## Films with (110) faces, computed work function, surface energy and mean nearest-neighbour distance

Calculations with r2SCAN in the unnamed plane-wave code were carried out for 12 films with (110) faces. The table gives the resulting work function, surface energy and mean nearest-neighbour distance.

```
crystal,crystal structure,film,work function (eV),surface energy (J/m²),mean nearest-neighbour distance (Å)
TaC(110),rock salt,11.0 Å,4.00,3.5,2.17
TiN(110),rock salt,17.8 Å,2.97,3.0,2.07
Ag2O3(110),Fdd2,4.0 Å,6.29,1.6,1.98
CrAl(110),P4/nmm,12.6 Å,4.67,2.1,2.43
CdSe(110),rock salt,6.0 Å,5.02,0.7,2.79
SrZn2Ag(110),P4/mmm,4.9 Å,3.03,0.4,2.81
Sc5As4Se(110),I4/m,6.0 Å,3.79,1.3,2.61
HfO2(110),P4_2/mnm,3.5 Å,5.91,2.3,2.04
NbP(110),I4_1md,3.5 Å,4.25,2.2,2.46
TiPtGe(110),half-Heusler,6.3 Å,4.35,2.1,2.52
ScAuSn(110),half-Heusler,6.9 Å,4.38,1.4,2.77
AlNi(110),CsCl type,8.1 Å,4.85,1.8,2.43
```

Crystals with a larger mean nearest-neighbour distance tend to have a lower surface energy. The tendency does not hold for NbP(110) and Ag2O3(110). Although the mean nearest-neighbour distance of NbP(110) is larger (2.46 Å, compared with 1.98 Å), its surface energy of 2.2 J/m² is higher than the 1.6 J/m² of Ag2O3(110).

Likewise, TaC(110) does not follow the tendency when set beside HfO2(110). Its mean nearest-neighbour distance is larger (2.17 Å against 2.04 Å for HfO2(110)), and yet its surface energy (3.5 J/m²) is higher than that of HfO2(110) (2.3 J/m²). Of the crystals in the table, TaC(110) has the highest surface energy (3.5 J/m²) and SrZn2Ag(110) the lowest (0.4 J/m²).